Here we consider 16 crystals that contain hafnium and report their Debye temperature and volume per atom, which were calculated at the LDA level with VASP.

```
crystal,structure,elastic Debye temperature (K),volume per atom (Å³)
HfZn3,Cu3Au type,308,15.180
BaSrHfTiO6,Pmm2,534,12.902
Hf2SiSnO8,I-4m2,456,11.584
BaHf2PbO6,P4/mmm,453,13.797
Ba2HfPbO6,P4/mmm,441,14.624
HfNbN2,P-6m2,603,10.667
HfB2,P6/mmm,734,9.557
HfIr3,Cu3Au type,389,14.894
HfRhP,half-Heusler,323,16.777
Hf2GeSnO8,Immm,528,11.348
HfCrW2N2,P4mm,492,11.454
Sr2HfTiO6,P4mm,548,12.540
HfSiO4,I-4m2,496,11.003
HfAl3,Cu3Au type,431,16.295
HfTi2CN2,P-3m1,726,10.062
HfNbN2,P4/mmm,565,10.732
```

A higher Debye temperature generally goes along with a smaller volume per atom in this set. Not every pair follows this pattern. Although BaSrHfTiO6 has a higher Debye temperature than HfCrW2N2, 534 K versus 492 K, its volume per atom of 12.902 Å³ is larger than that of HfCrW2N2, which is 11.454 Å³. The comparison of Sr2HfTiO6 with HfSiO4 gives a further case of this kind. With a Debye temperature of 548 K, Sr2HfTiO6 lies above HfSiO4 at 496 K, and still its volume per atom (12.540 Å³) is larger than that of HfSiO4 (11.003 Å³). In terms of Debye temperature, the table spans from HfZn3, at 308 K, up to HfB2, at 734 K. If we separate the 4 crystals that contain nitrogen from the rest, their mean Debye temperature is 596 K, against 470 K for the others.

Volumes from LDA tend to be a little smaller than measured ones, so the densities come out slightly high.